### Density and mean nearest-neighbour distance across a set of crystals of three elements

The workflow computed density and mean nearest-neighbour distance for 8 crystals of three elements. It used MACE-MPA-0 as the method and MACE 0.3.16 as the program. The results are collected in the following table. The mean atomic mass is not a calculated result. It follows directly from the chemical formula.

\begin{tabular}{lrrrr}
\hline
crystal & structure & mean atomic mass (u) & density (g/cm³) & mean nearest-neighbour distance (Å) \\
\hline
HfSnO4 & Pnc2 & 60 & 8.1 & 2.0526 \\
LiMgN & Pnma & 15 & 2.4 & 2.1229 \\
Ta3NbO8 & P4/mmm & 64 & 10.0 & 2.1419 \\
AlGa2P3 & Cc & 43 & 3.4 & 2.3833 \\
Al2CoRu & I4mm & 53 & 7.0 & 2.5183 \\
CdSnAs2 & P-4m2 & 95 & 5.3 & 2.6769 \\
K7LiO4 & P-43m & 29 & 2.2 & 2.7204 \\
Mg10CdPb & P-62m & 47 & 3.4 & 3.1541 \\
\hline
\end{tabular}

For Ta3NbO8, the density is 10.0 g/cm³. No other crystal in the table reaches this value. At the other end, K7LiO4 has the lowest density, 2.2 g/cm³. Sorting by mean atomic mass gives a rough picture of the density. Crystals with a higher mean atomic mass mostly also have a higher density. CdSnAs2 and HfSnO4 are an example of an exception. Although the mean atomic mass of CdSnAs2 is higher, at 95 u against 60 u, its density is lower, at 5.3 g/cm³ against 8.1 g/cm³. Although the atoms of CdSnAs2 are heavier than those of HfSnO4, CdSnAs2 has the lower density. This follows from the larger room its atoms occupy, with a volume per atom of 29.59 Å³ against 12.36 Å³. Of the crystals in the table, 3 contain oxygen. Their mean density is 6.8 g/cm³. For the rest the mean is 4.3 g/cm³.